## Crystals that contain magnesium: static permittivity, birefringence and density

This table gives calculated values of the static permittivity, birefringence and density for 10 crystals that contain magnesium. All calculations were carried out with r2SCAN in the unnamed code.

\begin{tabular}{lrrr}
\hline
crystal & static relative permittivity & birefringence, extraordinary less ordinary index & density (g/cm³) \\
\hline
Mg8Se3S5 (P3m1) & 6.5 & 0.0033 & 2.6 \\
MgSe (P4\_2/mnm) & 6.5 & -0.0027 & 3.1 \\
Mg4CdSe2S3 (R3m) & 7.0 & -0.0019 & 3.1 \\
Mg2SiO4 (spinel) & 7.5 & 0.0000 & 3.6 \\
Mg2ZnHgS4 (I-42m) & 9.3 & -0.0790 & 4.1 \\
CaMgSn2O6 (R3) & 10.3 & -0.0998 & 5.4 \\
Mg2GeSnO6 (R3) & 10.3 & -0.0920 & 5.4 \\
MgTiZnSnO6 (R3) & 17.1 & -0.1872 & 5.4 \\
Sr2MgWO6 (I4/m) & 21.0 & 0.0109 & 6.4 \\
Mg4TeSe3 (Pm-3m) & 26.4 & 0.0000 & 4.3 \\
\hline
\end{tabular}

The density ranges from 2.6 g/cm³ for Mg8Se3S5 to 6.4 g/cm³ for Sr2MgWO6. There is a general tendency for the static permittivity to rise with the density: a higher density mostly goes with a higher static permittivity. The trend does not hold everywhere. Compare CaMgSn2O6 and Mg4TeSe3, with a density of 5.4 g/cm³ and 4.3 g/cm³ respectively. Although CaMgSn2O6 has the higher density, its static permittivity of 10.3 is lower than the 26.4 found for Mg4TeSe3. The 5 crystals that contain oxygen have a mean density of 5.2 g/cm³, compared with 3.4 g/cm³ for the others.